## Aluminium-doped crystals that contain oxygen: distance to the site's neighbours and maximum gap near the Fermi level

The table below lists distance to the site's neighbours and maximum gap near the Fermi level for 16 aluminium-doped crystals that contain oxygen, calculated with PBE in VASP.

| crystal | crystal structure | defect | mean distance to neighbours (Å) | max. gap near the Fermi level (eV) |
|---|---|---|---|---|
| Mg5ZnO6 | P2/m | Al-doped, cell of 48 atoms | 1.9978 | 3.4 |
| ZnGeO3 | R-3 | Al-doped, cell of 40 atoms | 1.9343 | 2.2 |
| SnSe2O6 | Pa-3 | Al-doped, cell of 36 atoms | 1.9104 | 2.9 |
| Mg2SnO4 | Imma | Al-doped, cell of 28 atoms | 1.8493 | 2.1 |
| Si2N2O | Cmc2_1 | Al-doped, cell of 30 atoms | 1.8244 | 4.8 |
| Na2PtO3 | Fddd | Al-doped, cell of 24 atoms | 1.9820 | 1.6 |
| MgZnCdO3 | P3m1 | Al-doped, cell of 24 atoms | 2.0050 | 0.8 |
| HfSnO4 | Cmmm | Al-doped, +1.6% biaxial strain in the (100) plane, cell of 24 atoms | 2.0198 | 2.2 |
| GeSn3O8 | Pmmm | Al-doped, cell of 24 atoms | 1.9765 | 1.0 |
| CaSiSnO5 | C2/c | Al-doped, cell of 32 atoms | 1.9323 | 3.2 |
| Mg2ZnO3 | P-6m2 | Al-doped, cell of 36 atoms | 1.9038 | 1.9 |
| SiO2 | R32 | Al-doped, cell of 27 atoms | 1.7525 | 5.3 |
| Mn3Zn2O8 | P6_3mc | Al-doped, cell of 26 atoms | 1.8172 | 0.6 |
| Ga2O3 | R-3c | Al-doped, cell of 40 atoms | 1.9573 | 2.5 |
| Mg4ZnO5 | R-3m | Al-doped, cell of 40 atoms | 2.0112 | 3.2 |
| MgZn2O3 | P3m1 | Al-doped, cell of 36 atoms | 1.8171 | 1.1 |

The maximum gap near the Fermi level does not follow the distance to the site's neighbours in any evident way here.